### Worked example: defect formation energy, outward shift of the neighbours and maximum shift of a host atom of oxygen vacancies

We start from 9 oxygen vacancies. For each of them the table gives the defect formation energy, outward shift of the neighbours and maximum shift of a host atom, calculated at the MACE-MPA-0 level with MACE.

| crystal | crystal structure | defect | defect formation energy (eV) | mean outward shift of neighbours (Å) | max. shift of a host atom (Å) |
|---|---|---|---|---|---|
| AuO | C2/c | O vacancy, cell of 31 atoms | 1.5 | -0.320 | 0.53 |
| Ba2ZnHgO4 | P4/mmm | O vacancy (6-fold site), +2% biaxial strain in the (001) plane, cell of 31 atoms | 2.5 | 0.085 | 0.27 |
| SiSn3O8 | Cmmm | O vacancy (next to 3 Sn), cell of 23 atoms | 4.5 | -0.181 | 0.58 |
| ScZnInO4 | R3m | O vacancy (next to 1 Sc and 3 Zn), cell of 27 atoms | 5.0 | -0.146 | 0.28 |
| HfGeO4 | Cmmm | O vacancy (next to 1 Ge and 2 Hf), cell of 23 atoms | 5.3 | -0.076 | 0.53 |
| MgZnGa4O8 | F-43m | O vacancy (next to 3 Ga and 1 Zn), cell of 27 atoms | 5.3 | -0.064 | 0.38 |
| Nb2O5 | – | O vacancy (site 1 of 5), sheet, cell of 27 atoms | 5.5 | 0.069 | 0.22 |
| ScAlCu2O4 | P-3m1 | O vacancy (next to 1 Cu and 3 Sc), cell of 31 atoms | 5.8 | -0.043 | 0.23 |
| Al3GaO6 | Cm | O vacancy (site 2 of 6), cell of 39 atoms | 7.0 | -0.040 | 0.20 |

In most cases, the crystal with the higher defect formation energy has the smaller maximum shift of a host atom. The O vacancy in HfGeO4 and the O vacancy in Ba2ZnHgO4 go against this. The defect formation energy is higher for the O vacancy in HfGeO4 (5.3 eV) than for the O vacancy in Ba2ZnHgO4 (2.5 eV), whereas the maximum shift of a host atom of the O vacancy in HfGeO4, 0.53 Å, is larger than that of the O vacancy in Ba2ZnHgO4, 0.27 Å. Of the crystals in the table, the O vacancy in Al3GaO6 has the highest defect formation energy, 7.0 eV, and the O vacancy in AuO has the lowest, 1.5 eV.

These are neutral defects. The energies assume that atoms are exchanged with the pure elements.